### Density of states near the Fermi level, volume per atom and elastic constant C33 of crystals that contain copper

For each of 11 crystals that contain copper, density of states near the Fermi level, volume per atom and elastic constant C33 are given. These were obtained with PBEsol, run in VASP.

| crystal | DOS within 0.2 eV of the Fermi level (states/eV per atom) | volume per atom (Å³) | C33 (GPa) |
|---|---|---|---|
| Al3CuPt (P3m1) | 0.2 | 15.3 | 310.7 |
| CuAgRu (P3m1) | 0.9 | 13.8 | 290.6 |
| CuAg (WC type) | 0.3 | 14.2 | 224.6 |
| Al2CuAg (R3m) | 0.3 | 15.0 | 210.8 |
| Ga2Cu (CdI2 type) | 0.3 | 14.7 | 208.2 |
| CuS (P4_2/mmc) | 0.4 | 17.5 | 201.7 |
| CuPtSb2 (P-3m1) | 0.3 | 19.8 | 195.6 |
| BeCuS2 (P-4m2) | 0.5 | 15.4 | 155.5 |
| InCuAg2 (I4/mmm) | 0.3 | 16.4 | 130.0 |
| ThCu2 (P6/mmm) | 0.7 | 18.6 | 121.9 |
| Sr2NiCuSb2 (P-6m2) | 0.6 | 25.0 | 73.6 |

Where the volume per atom is larger, the elastic constant C33 is usually lower. Against this trend, the elastic constant C33 of Al3CuPt (310.7 GPa) is higher than that of CuAg (224.6 GPa), even though the volume per atom of Al3CuPt (15.3 Å³) is larger than that of CuAg (14.2 Å³). Similar volume per atom does not imply similar elastic constant C33, as shown by Al3CuPt (15.3 Å³, 310.7 GPa) and BeCuS2 (15.4 Å³, 155.5 GPa).